The table below lists the lattice parameter a and bulk modulus of 6 crystals with the wurtzite structure, all calculated with optB88-vdW in VASP 6.6.1.

```
crystal,a (Å),bulk modulus (GPa)
SiSn,4.269,55.4
InP,4.199,60.1
SiGe,3.938,73.5
InN,3.573,124.2
SiC,3.092,211.7
BN,2.553,374.8
```

The lattice parameter a is largest for SiSn, at 4.269 Å, and smallest for BN, at 2.553 Å. The crystal ranked first by bulk modulus is ranked last by lattice parameter a, and the same reversal holds all the way through the table.